**Computed values of defect formation energy and maximum shift of a host atom for lithium interstitials in crystals that contain selenium**

The following table contains defect formation energy and maximum shift of a host atom for 11 lithium interstitials in crystals that contain selenium. The values were calculated with GPAW at the PBE+D3(BJ) level.

| crystal | crystal structure | defect | defect formation energy (eV) | max. shift of a host atom (Å) |
|---|---|---|---|---|
| WSe2 | P6_3/mmc | Li interstitial, −4.5% biaxial strain in the (0001) plane, cell of 25 atoms | 0.1 | 0.94 |
| GaSe | R3m | Li interstitial, cell of 29 atoms | -0.3 | 0.17 |
| Al2TeSe | R3m | Li interstitial, cell of 29 atoms | -0.3 | 0.11 |
| W2Se3S | P3m1 | Li interstitial, cell of 25 atoms | -0.3 | 0.97 |
| MoSe2 | P6_3/mmc | Li interstitial, cell of 25 atoms | -0.4 | 0.99 |
| Al2Se2BrCl | Pmm2 | Li interstitial, −1.2% biaxial strain in the (001) plane, cell of 25 atoms | -0.5 | 0.08 |
| Ga4Te3Se | P3m1 | Li interstitial, +2.25% biaxial strain in the (0001) plane, cell of 33 atoms | -0.5 | 0.10 |
| WMoSeS3 | P3m1 | Li interstitial, cell of 25 atoms | -0.7 | 0.08 |
| TiSe2 | CdI2 type | Li interstitial, cell of 28 atoms | -1.7 | 0.07 |
| NbWSe4 | Pmmn | Li interstitial, cell of 25 atoms | -1.8 | 0.09 |
| NbWSe2S2 | P3m1 | Li interstitial, cell of 25 atoms | -2.2 | 0.08 |

The defect formation energy is mostly higher where the maximum shift of a host atom is larger. Against this trend, the defect formation energy of the Li interstitial in MoSe2 (-0.4 eV) is lower than that of the Li interstitial in WSe2 (0.1 eV), even though the maximum shift of a host atom of the Li interstitial in MoSe2 (0.99 Å) is larger than that of the Li interstitial in WSe2 (0.94 Å). The tendency is likewise not followed by the Li interstitial in NbWSe4 and the Li interstitial in Al2Se2BrCl. The larger maximum shift of a host atom is found for the Li interstitial in NbWSe4 (0.09 Å, compared with 0.08 Å for the Li interstitial in Al2Se2BrCl), while the defect formation energy of the Li interstitial in NbWSe4, -1.8 eV, is lower than that of the Li interstitial in Al2Se2BrCl, -0.5 eV. The largest maximum shift of a host atom in the table is found for the Li interstitial in MoSe2 (0.99 Å), the smallest for the Li interstitial in TiSe2 (0.07 Å). Defect energies are given for neutral defects, with atoms exchanged with the pure elements.